This table shows the static permittivity, refractive index, Debye temperature and volume per atom of 6 crystals of space group P-3m1. None of the values is measured: all were calculated in Quantum ESPRESSO with PBEsol.

```
crystal   static relative permittivity  long-wavelength refractive index  elastic Debye temperature (K)  volume per atom (Å³)
KTlI2                               10                              2.04                            104                 41.90
Li6I3N                              18                              2.18                            268                 19.27
SrCa2Se3                            12                              2.39                            307                 26.71
MgCd2F6                             15                              1.63                            328                 12.12
SrCa2S3                             12                              2.26                            408                 23.70
Li6NCl3                             10                              1.89                            517                 13.90
```

There is a tendency in the table for the volume per atom to be larger where the refractive index is higher. SrCa2S3 and KTlI2 are one example that goes against this tendency. SrCa2S3 has the higher refractive index (2.26 against 2.04), but its volume per atom is smaller: 23.70 Å³ against 41.90 Å³. Among the crystals in the table, KTlI2 has the largest volume per atom (41.90 Å³), and MgCd2F6 has the smallest volume per atom (12.12 Å³).